Tabulated are calculated mean nearest-neighbour distance, Young's modulus and density (PBEsol, VASP) for 8 crystals of space group P4/mmm.

| crystal | mean nearest-neighbour distance (Å) | Young's modulus (GPa) | density (g/cm³) |
|---|---|---|---|
| TaNbB2 | 2.2838 | 418.83 | 10.29 |
| SrPb | 3.5374 | 50.97 | 7.51 |
| LuYAl2O6 | 1.9762 | 362.85 | 7.02 |
| NbMoSi4 | 2.6271 | 380.27 | 6.02 |
| Li2IBr | 2.8310 | 40.21 | 3.99 |
| CsKI2 | 3.6960 | 12.82 | 3.50 |
| CsNaCl2 | 3.2437 | 21.28 | 2.75 |
| K4HBr3 | 3.0987 | 21.21 | 2.49 |

A higher density tends to go with a higher Young's modulus. Counter to this, the Young's modulus of SrPb (50.97 GPa) is lower than that of NbMoSi4 (380.27 GPa), although SrPb has the higher density (7.51 g/cm³ against 6.02 g/cm³). Extremes of Young's modulus: TaNbB2 at 418.83 GPa and CsKI2 at 12.82 GPa.